**Calculated minimum optical phonon frequency, shear modulus, Debye temperature and longitudinal speed of sound of crystals of space group R-3m**

Calculated values of the minimum optical phonon frequency, shear modulus, Debye temperature and longitudinal speed of sound follow for 9 crystals of space group R-3m. The method is PET-OMAD-S, and the program is UPET 0.3.1.

| crystal | min. optical phonon at Γ (cm⁻¹) | shear modulus (GPa) | elastic Debye temperature (K) | longitudinal speed of sound (km/s) |
|---|---|---|---|---|
| VMoC2 | −106 | 151 | 705 | 8.238 |
| Zn5Ga3 | 17 | 19 | 219 | 3.681 |
| LuTlSe2 | 42 | 19 | 168 | 2.817 |
| AlInBi2 | 50 | 16 | 153 | 2.860 |
| K3Cu3As2 | 56 | 14 | 213 | 3.338 |
| GaAuTe2 | 61 | 29 | 205 | 3.525 |
| RbLaSe2 | 70 | 17 | 196 | 3.449 |
| Zr2Hf3N5 | 83 | 148 | 528 | 6.315 |
| V2AlC | 177 | 74 | 565 | 7.249 |

In most cases, a crystal whose shear modulus is higher also has a higher longitudinal speed of sound. An exception: LuTlSe2, with a higher shear modulus than K3Cu3As2 (19 GPa against 14 GPa), has a longitudinal speed of sound of 2.817 km/s, which is lower than the 3.338 km/s of K3Cu3As2. In the table, VMoC2 has the highest shear modulus, at 151 GPa, and K3Cu3As2 has the lowest shear modulus, at 14 GPa. The table reports imaginary frequencies as negative values. A structure with at least one of them is not stable in the form shown.